Here are the calculated lattice parameter a, density of states near the Fermi level and electron–phonon coupling constant of 13 crystals of space group P3m1 that contain carbon. Method: r2SCAN, run in the unnamed plane-wave code. These calculations do not show whether all of these crystals can be made. Some exist only on paper.

| crystal | a (Å) | DOS within 0.2 eV of the Fermi level (states/eV per atom) | electron–phonon coupling λ |
|---|---|---|---|
| ZrHfCN | 3.208 | 0.28 | 0.553 |
| Nb2W2CN3 | 2.893 | 0.26 | 0.474 |
| WMoSiC | 2.982 | 0.31 | 0.340 |
| ZrTa3Al2C2 | 3.123 | 0.32 | 0.314 |
| VMoSiC | 2.871 | 0.70 | 0.823 |
| Ta2V2CN | 3.006 | 0.43 | 0.400 |
| VMo2SiC4 | 3.311 | 0.36 | 0.637 |
| ZrNbCN | 3.140 | 0.18 | 0.281 |
| HfTi2CN2 | 3.102 | 0.36 | 0.728 |
| TaNb2WC2 | 3.111 | 0.34 | 0.370 |
| TaMo2CN2 | 2.915 | 0.32 | 0.639 |
| TiNb4CN4 | 2.964 | 0.47 | 0.843 |
| ZrHfAsC | 3.441 | 0.57 | 1.228 |

The highest density of states near the Fermi level is found for VMoSiC (0.70 states/eV per atom), the lowest density of states near the Fermi level for ZrNbCN (0.18 states/eV per atom). The electron–phonon coupling constant and the density of states near the Fermi level mostly go together: a larger electron–phonon coupling constant usually means a higher density of states near the Fermi level. TaMo2CN2 is an exception. Its electron–phonon coupling constant is larger than that of Ta2V2CN (0.639 against 0.400), but its density of states near the Fermi level is lower (0.32 states/eV per atom against 0.43 states/eV per atom). Of the crystals, 3 contain vanadium. Their mean density of states near the Fermi level is 0.50 states/eV per atom, against 0.34 states/eV per atom for the others.